The table lists the gap between filled and empty levels and maximum atomic spin moment of 6 point defects in crystals that contain potassium. All values were calculated with r2SCAN+D3(BJ)-ATM in the unnamed plane-wave code.

| crystal | crystal structure | defect | gap between filled and empty levels (eV) | max. spin moment of an atom (μB) |
|---|---|---|---|---|
| K2TaNbO6 | P4/mmm | Ru-doped, cell of 40 atoms | 0.83 | 1.49 |
| KNbO3 | Amm2 | N-doped, cell of 40 atoms | 0.84 | 0.67 |
| K3NaSe2O8 | P-3m1 | Nb-doped, cell of 42 atoms | 0.00 | 0.47 |
| K2PtCl4 | P4/mmm | Cl vacancy, cell of 27 atoms | 1.39 | 0.47 |
| KClO3 | P2_1/m | Te-doped, cell of 40 atoms | 1.04 | 0.23 |
| KZn2BBr2O3 | R32 | Sb-doped, cell of 63 atoms | 0.00 | 0.20 |

Compare the maximum atomic spin moment with the gap between filled and empty levels. No clear pattern connects the two in this table.